**Calculated gap between filled and empty levels, defect formation energy and maximum shift of a host atom for point defects in crystals that contain hafnium**

Below are gap between filled and empty levels, defect formation energy and maximum shift of a host atom for 15 point defects in crystals that contain hafnium. Every value is a calculated result. The calculations used rev-vdW-DF2 and were run in VASP 6.6.1.

```
crystal,crystal structure,defect,gap between filled and empty levels (eV),defect formation energy (eV),max. shift of a host atom (Å)
Hf2Sn2Se5S3,P3m1,"Hf interstitial, cell of 37 atoms",0.000,-2.4,0.5
Zr2HfSe3S3,P3m1,"Zr vacancy (site 1 of 2), cell of 35 atoms",0.438,6.4,1.1
Hf3TiS8,P2/m,"S vacancy (site 2 of 3), cell of 23 atoms",0.000,3.0,0.4
ZrHfSn2Se4S4,P3m1,"O interstitial, cell of 37 atoms",0.462,-1.3,0.7
ZrHf2Se3S3,P3m1,"Hf vacancy (next to 6 S), cell of 35 atoms",0.000,8.6,0.1
HfSeS,P3m1,"S interstitial, cell of 46 atoms",0.222,1.0,1.1
ZrHfSe4,P-3m1,"Zr vacancy, +1.5% biaxial strain in the (0001) plane, cell of 23 atoms",0.648,5.9,0.8
HfSnS4,P3m1,"Sn vacancy, cell of 23 atoms",0.647,3.6,1.3
HfSnSe4,P-3m1,"Cu interstitial, cell of 25 atoms",0.000,0.3,0.2
Hf2Se3S,P3m1,"Se-on-S antisite, cell of 24 atoms",0.268,0.6,0.0
Zr2HfS6,P-3m1,"O interstitial, cell of 37 atoms",0.532,-1.4,0.9
HfPtSe2S2,Pm,"S vacancy (next to 1 Hf and 2 Pt), cell of 23 atoms",0.000,1.8,0.1
HfTiS4,P-3m1,"Hf vacancy, cell of 23 atoms",0.575,7.4,1.3
ZrHf3Se5S3,Cm,"Se-on-S antisite (site 2 of 3), cell of 24 atoms",0.372,0.6,0.0
ZrHfS4,P-3m1,"Zr vacancy, cell of 23 atoms",1.138,7.3,1.3
```

Of the crystals in the table, 10 contain selenium. Their mean maximum shift of a host atom is 0.5 Å. For the rest the mean is 1.0 Å. In this table, a larger gap between filled and empty levels tends to go with a larger maximum shift of a host atom. The tendency has exceptions. The Se-on-S antisite in ZrHf3Se5S3 and the Hf interstitial in Hf2Sn2Se5S3 are an example of an exception. Although the gap between filled and empty levels of the Se-on-S antisite in ZrHf3Se5S3 is larger, at 0.372 eV against 0.000 eV, its maximum shift of a host atom is smaller, at 0.0 Å against 0.5 Å. A further exception concerns the Se-on-S antisite in Hf2Se3S and the S vacancy in Hf3TiS8. Of the two, the Se-on-S antisite in Hf2Se3S has the larger gap between filled and empty levels: 0.268 eV compared with 0.000 eV. Yet the maximum shift of a host atom of the Se-on-S antisite in Hf2Se3S is smaller than that of the S vacancy in Hf3TiS8: 0.0 Å compared with 0.4 Å.